What follows is a table of 8 crystals that contain barium with their minimum optical phonon frequency and mean nearest-neighbour distance, each value calculated with HSE06 in the unnamed code.

```
crystal	min. optical phonon at Γ (cm⁻¹)	mean nearest-neighbour distance (Å)
Ba2HfTiO6 (P4/mmm)	-304.41	2.168
Ba2NbGaO6 (P4/mmm)	-109.55	2.134
BaSiO3 (cubic perovskite)	-68.30	2.044
BaTi2PbO6 (Pmm2)	-66.30	2.008
BaCaTi2O6 (Pmm2)	-48.26	2.011
BaPtSi3 (I4mm)	119.90	2.636
BaNbO3 (cubic perovskite)	134.41	2.209
BaTiO3 (R3m)	166.62	2.037
```

As far as this table goes, the mean nearest-neighbour distance shows no clear dependence on the minimum optical phonon frequency. The largest mean nearest-neighbour distance belongs to BaPtSi3 and the smallest mean nearest-neighbour distance belongs to BaTi2PbO6, with values of 2.636 Å and 2.008 Å.

The phonon frequencies below follow the usual convention, so a negative value stands for an imaginary frequency. Any such value tells us the structure is not stable as it stands.